Crystals that contain aluminium: density and minimum direct gap

In the table below, 15 crystals that contain aluminium are listed together with their density and minimum direct gap, which were calculated with r2SCAN using VASP.

```
crystal              density (g/cm³)  minimum direct gap (eV)
Al2In3Sb5 (C2)                  5.11                     0.79
KAlO2 (Fd-3m)                   2.56                     3.73
LuSc2AlO6 (R3)                  5.76                     5.10
BaTiAl2O6 (R32)                 5.18                     1.90
GaAlN2 (P-6m2)                  4.95                     2.41
Al4CSN2 (I-42m)                 2.97                     1.41
BaAl2SnO6 (I-42m)               6.16                     1.38
Al3Ga2In2P7 (I-4m2)             3.63                     1.90
MnAl2O4 (spinel)                4.18                     3.23
SrAl2Se4 (Cccm)                 4.00                     3.75
Al5B2As7 (R3m)                  3.97                     0.67
AlGaSbAs (Cm)                   4.69                     0.25
Al2GaP2N (P3m1)                 3.21                     0.55
Al4Ga2AsP5 (Cm)                 3.18                     1.98
LaTa2AlO8 (C2)                  6.95                     4.03
```

The highest density in the table is found for LaTa2AlO8 (6.95 g/cm³), the lowest for KAlO2 (2.56 g/cm³). No consistent connection is found between the density and the minimum direct gap of the crystals listed.

For the 3 crystals that contain phosphorus, the mean density is 3.34 g/cm³. For the remaining crystals it is 4.71 g/cm³. Although the density of SrAl2Se4 (4.00 g/cm³) is close to that of Al5B2As7 (3.97 g/cm³), their minimum direct gap differs clearly: 3.75 eV against 0.67 eV.